### Comparison of films with (10-11) faces by ionisation energy, electron affinity and band gap

For 10 films with (10-11) faces, the ionisation energy, electron affinity and band gap given below were calculated with PBEsol in the unnamed plane-wave code.

```
crystal,crystal structure,film,ionisation energy (eV),electron affinity (eV),band gap (eV)
GeO2(10-11),P3_121,10.3 Å,7.60,6.8,0.8
ZnGeO3(10-11),R-3,8.2 Å,7.19,5.4,1.7
Sc6TeO12(10-11),R-3,11.8 Å,6.22,3.4,2.8
Zr2Ge4SeO11(10-11),–,"12 Å, Se at the surface",6.10,3.8,2.3
MgGeO3(10-11),R-3,8.2 Å,5.90,3.5,2.4
Hf2CN4(10-11),P-3m1,11.3 Å,5.60,2.9,2.7
TeS2(10-11),–,"10 Å, S at the surface",5.40,5.1,0.3
KSbO3(10-11),R-3,18.2 Å,4.84,2.3,2.5
Si(10-11),P6_3/mmc,"10.3 Å, H-capped",4.58,3.8,0.7
MgZn2N2(10-11),P-3m1,12.8 Å,4.01,3.7,0.3
```

The band gap broadly decreases as the electron affinity increases across the table. The trend does not hold for ZnGeO3(10-11) relative to MgZn2N2(10-11). The electron affinity is larger for ZnGeO3(10-11) (5.4 eV) than for MgZn2N2(10-11) (3.7 eV), while the band gap is larger for ZnGeO3(10-11) (1.7 eV) than for MgZn2N2(10-11) (0.3 eV).